**Computed change in volume per atom, distance to the site's neighbours and density of states near the Fermi level in point defects in crystals that contain tin**

The table below lists the change in volume per atom, distance to the site's neighbours and density of states near the Fermi level of 10 point defects in crystals that contain tin, which I calculated with LDA in CP2K 2026.2.

| crystal | crystal structure | defect | change in volume (%) | mean distance to neighbours (Å) | DOS within 0.4 eV of the Fermi level (states/eV per atom) |
|---|---|---|---|---|---|
| CuSn3O4 | P4mm | 8.33% Al | 1.06 | 1.82 | 0.127 |
| SiGeSn | P3m1 | 12.5% Ga | -1.95 | 2.40 | 0.113 |
| Si7Sn3 | R3m | 14.3% As | 1.41 | 2.41 | 0.142 |
| Si3Ge3Sn4 | Imm2 | 25% As | -2.77 | 2.47 | 0.231 |
| GeSn | Pm | 12.5% P | -0.55 | 2.51 | 0.142 |
| SiSn | P3m1 | P-doped, cell of 24 atoms | -2.49 | 2.56 | 0.174 |
| SiGeSn2 | R3m | 25% In | 2.07 | 2.61 | 0.182 |
| CdSnSe2 | P4/mmm | Al-doped, cell of 32 atoms | -0.32 | 2.67 | 0.187 |
| Ge2Sn3 | Cm | 25% Si | -1.26 | 2.94 | 0.418 |
| SnSb2Te2Se2 | R-3m | Bi-doped, cell of 28 atoms | 0.76 | 2.94 | 0.438 |

On the whole, crystals with a larger distance to the site's neighbours also have a higher density of states near the Fermi level, though the rule is not strict. Compare P-doped SiSn and Si3Ge3Sn4 with 25% As. The distance to the site's neighbours is 2.56 Å for P-doped SiSn and 2.47 Å for Si3Ge3Sn4 with 25% As, the density of states near the Fermi level 0.174 states/eV per atom and 0.231 states/eV per atom. Here the crystal with the larger distance to the site's neighbours has the lower density of states near the Fermi level, contrary to the trend. The density of states near the Fermi level ranges from 0.113 states/eV per atom for SiGeSn with 12.5% Ga up to 0.438 states/eV per atom for Bi-doped SnSb2Te2Se2.